**Gap between filled and empty levels, outward shift of the neighbours, maximum shift of a host atom and defect formation energy computed for point defects in crystals that contain aluminium**

This entry recorded the gap between filled and empty levels, outward shift of the neighbours, maximum shift of a host atom and defect formation energy of 12 point defects in crystals that contain aluminium. All values were calculated at the PBEsol level with VASP 6.6.1.

```
crystal	crystal structure	defect	gap between filled and empty levels (eV)	mean outward shift of neighbours (Å)	max. shift of a host atom (Å)	defect formation energy (eV)
Al2GaInP4	Pm	Al-on-In antisite, cell of 32 atoms	1.37	-0.14	0.1	-0.84
Al2AsP	Cm	P-on-As antisite, −3.6% biaxial strain in the (11-20) plane, cell of 36 atoms	0.70	-0.06	0.1	-0.41
ScAl3O6	P-3m1	Sc-on-Al antisite (5-fold site), cell of 40 atoms	4.14	0.12	0.1	-0.06
AlInSbP	Pmm2	In-on-Al antisite, cell of 32 atoms	0.24	0.14	0.1	0.36
ScAlN2	R-3m	Al-on-Sc antisite, cell of 28 atoms	0.98	-0.08	0.1	1.49
Al3InAs3P	Amm2	As-on-In antisite, cell of 32 atoms	0.29	-0.01	0.0	1.72
Al2InP3	Imm2	P vacancy (next to 2 Al and 2 In), cell of 29 atoms	0.00	-0.21	0.5	3.05
GaAlP2	R3m	Ga-on-P antisite (next to 3 Al and 1 Ga), cell of 28 atoms	0.00	0.10	0.1	3.49
Al2Ga4SbP5	Cm	Ga vacancy (site 2 of 4), cell of 23 atoms	0.00	-0.14	0.2	3.64
AlInAs2	P-4m2	Al vacancy, cell of 31 atoms	0.00	-0.27	0.3	3.84
Al2Ga3InP6	R3	Al vacancy (site 1 of 2), cell of 23 atoms	0.00	-0.22	0.2	4.70
GaAl3N4	P-42m	Al vacancy (site 1 of 2), −3% biaxial strain in the (001) plane, cell of 31 atoms	0.32	0.17	0.2	9.47
```

Divided into the 8 crystals that contain phosphorus and the remaining ones, the table gave mean values of gap between filled and empty levels of 0.33 eV and 1.36 eV. Crystals with a higher defect formation energy tended to have a smaller gap between filled and empty levels. Not every crystal followed this tendency. The Al vacancy in GaAl3N4, with a defect formation energy of 9.47 eV, had a higher defect formation energy than the P vacancy in Al2InP3 (3.05 eV), yet its gap between filled and empty levels of 0.32 eV was larger than the 0.00 eV of the P vacancy in Al2InP3.

All defects were neutral. Their energies referred to atoms exchanged with the pure elements.